The table lists 9 crystals that contain zirconium with their bulk modulus and longitudinal speed of sound, calculated with optB88-vdW in CP2K.

```
crystal                    bulk modulus (GPa)  longitudinal speed of sound (km/s)
ZrSiTe (P4/nmm)                          50.2                                 4.2
ZrZn (CsCl type)                        106.5                                 4.8
ZrPdSn (half-Heusler)                   115.0                                 4.8
Zr2Pd (I4/mmm)                          128.0                                 4.9
PbZrO3 (cubic perovskite)               160.6                                 5.9
ZrHfCN (P3m1)                           242.3                                 6.6
ZrGeN2 (R-3m)                           153.9                                 6.9
ZrSiS (P4/nmm)                          129.8                                 7.1
ZrN (rock salt)                         253.7                                 7.9
```

- Among these crystals, ZrSiTe has the lowest longitudinal speed of sound, 4.2 km/s, while that of ZrN is highest, 7.9 km/s.
- A higher bulk modulus tends to go with a higher longitudinal speed of sound in this table.
- The tendency does not hold for PbZrO3 and ZrSiS. Although PbZrO3 has the higher bulk modulus, 160.6 GPa compared with 129.8 GPa, its longitudinal speed of sound of 5.9 km/s is lower than the 7.1 km/s of ZrSiS.
- Of the crystals listed, 3 contain nitrogen. Their mean longitudinal speed of sound is 7.1 km/s, compared with 5.3 km/s for the others.
- The bulk modulus is 128.0 GPa for Zr2Pd and 129.8 GPa for ZrSiS, nearly the same. The longitudinal speed of sound, however, is 4.9 km/s for Zr2Pd and 7.1 km/s for ZrSiS.